# Computed density of states near the Fermi level and defect formation energy for point defects in crystals that contain copper

For 7 point defects in crystals that contain copper I have computed the density of states near the Fermi level and defect formation energy with PBEsol, using VASP. The results are collected in the table below.

| crystal | crystal structure | defect | DOS within 0.4 eV of the Fermi level (states/eV per atom) | defect formation energy (eV) |
|---|---|---|---|---|
| AlCoNiCu | I-4m2 | Co-on-Al antisite, cell of 32 atoms | 1.1 | 1.25 |
| Hf2Cu | I4/mmm | Hf-on-Cu antisite, −0.8% biaxial strain in the (001) plane, cell of 27 atoms | 0.8 | 2.61 |
| CuS | P6_3/mmc | Cu-on-S antisite (5-fold site), cell of 36 atoms | 0.3 | 3.08 |
| Cr2CuS4 | spinel | O interstitial, cell of 29 atoms | 0.4 | -0.17 |
| AlCu2Ag2 | I4mm | Cu vacancy (8-fold site), cell of 24 atoms | 0.3 | 0.53 |
| Al7Cu | P2/m | C interstitial, cell of 33 atoms | 0.4 | 1.41 |
| La2CoCuO6 | R-3 | O interstitial, cell of 41 atoms | 0.5 | 1.67 |

The density of states near the Fermi level gives little indication of the defect formation energy here. The two do not appear to be related in any clear way.

I treat all defects as neutral, and I give their energies for atoms exchanged with the pure elements.